The table lists the minimum optical phonon frequency, formation energy, longitudinal speed of sound and transverse speed of sound of 20 crystals of space group Cmmm, calculated with PET-OMat-S in UPET 0.3.1.

```
crystal      min. optical phonon at Γ (cm⁻¹)  formation energy (eV/atom)  longitudinal speed of sound (km/s)  transverse speed of sound (km/s)
NbAl3C4                                136.1                      0.2371                                 8.9                               5.0
V8N5                                   137.4                     -0.9580                                 8.3                               4.4
AlMo2B2                                192.6                     -0.4628                                 7.9                               4.6
ZrHfV2N4                              -120.8                     -1.3502                                 7.1                               4.0
Zr3HfN4                                122.8                     -1.8195                                 6.9                               3.9
Al6Co2NiRu3                            110.2                     -0.6333                                 6.7                               3.8
Ti2AlGa                                128.7                     -0.4429                                 6.2                               3.5
ZrCoH2                                -469.9                     -0.3088                                 5.8                               3.1
FeCoNi2                                120.8                     -0.0417                                 5.8                               3.1
MnFe3                                  103.6                      0.0337                                 5.7                               3.1
Al4CuAg                                 56.8                      0.0784                                 5.4                               2.9
Al4NiCuIr2                              78.2                     -0.6841                                 5.4                               2.9
CoNiCu2                                110.9                      0.1282                                 5.3                               2.6
TaW4Mo3                                 47.4                     -0.0353                                 5.2                               2.8
Co2NiPt                                 76.7                     -0.0314                                 5.0                               2.8
MnIr5                                  105.7                     -0.1140                                 5.0                               3.1
NiCu2Pt                                 83.2                     -0.0373                                 4.6                               2.2
CoNiPt2                                 43.0                     -0.0936                                 4.4                               2.4
Y2MgNiAu                                47.6                     -0.5905                                 3.8                               1.9
AlIn3Pd2                                50.4                     -0.4149                                 3.6                               1.5
```

Crystals with a higher transverse speed of sound mostly had a higher longitudinal speed of sound as well. This did not hold for MnIr5 and Al4CuAg. MnIr5 had a higher transverse speed of sound (3.1 km/s, against 2.9 km/s for Al4CuAg), and yet its longitudinal speed of sound was lower: 5.0 km/s against 5.4 km/s. Of all entries, the transverse speed of sound was highest for NbAl3C4 (5.0 km/s) and lowest for AlIn3Pd2 (1.5 km/s). Negative entries in the table of phonon frequencies denoted imaginary frequencies. Where they appeared, the structure was not stable in the form computed.